Calculated lattice parameter a and density for crystals of space group P6_3mc that contain tellurium

Let us work through a set of 15 crystals of space group P6_3mc that contain tellurium. Their lattice parameter a and density were calculated with VASP at the r2SCAN+rVV10 level and are listed below. The mean atomic mass needs no calculation of the electronic structure. The formula is enough to give it.

```
crystal,a (Å),density (g/cm³),mean atomic mass (u)
SnTeSe,3.9980,6.455,108.43
PbTe,4.3811,7.493,167.40
WTeS,3.3499,8.865,114.50
MnTe2,3.8887,6.417,103.38
MoTeS,3.3544,6.614,85.20
ReTeS,3.2854,9.179,115.29
NbTeSe,3.5775,6.627,99.83
MoTeSe,3.4259,7.265,100.84
TiTe2,3.7781,6.000,101.02
VTe2,3.6793,6.420,102.05
LaTeCl,4.7906,4.994,100.65
SnTe2,4.1537,6.498,124.64
YTeCl,4.2765,4.494,83.99
BiTeCl,4.2605,6.228,124.01
WTeSe,3.4221,9.355,130.14
```

Here the two properties run against each other: where the lattice parameter a is larger, the density is usually lower. An exception appears with PbTe and TiTe2. Although PbTe has the larger lattice parameter a (4.3811 Å against 3.7781 Å), its density of 7.493 g/cm³ is higher than the 6.000 g/cm³ of TiTe2.